Crystals of space group Cm and their calculated effective hole mass and mean nearest-neighbour distance

Listed below are the effective hole mass and mean nearest-neighbour distance of 10 crystals of space group Cm. The numbers come from calculations with PBE+D3(BJ) as the method and VASP 6.6.1 as the code. Calculations of this kind do not show whether all of these crystals can be made, and some of them exist only on paper.

| crystal | hole mass (mₑ) | mean nearest-neighbour distance (Å) |
|---|---|---|
| Al3In3Se4S2 | 0.4 | 2.492 |
| Sc2Sb2Te3S3 | 0.4 | 2.657 |
| Al3Se2S | 0.5 | 2.381 |
| ScSbTe2Se | 0.6 | 2.876 |
| W4Se3S5 | 0.7 | 2.438 |
| W5Se4S6 | 0.7 | 2.438 |
| Sn4Se5S3 | 0.8 | 2.650 |
| Mo3Se2S4 | 0.8 | 2.425 |
| W2Se3S | 0.8 | 2.470 |
| Al2In4Se3S3 | 1.0 | 2.549 |

The mean nearest-neighbour distance spans from 2.381 Å for Al3Se2S to 2.876 Å for ScSbTe2Se. Sorting by effective hole mass does not put the mean nearest-neighbour distance values into any recognisable order.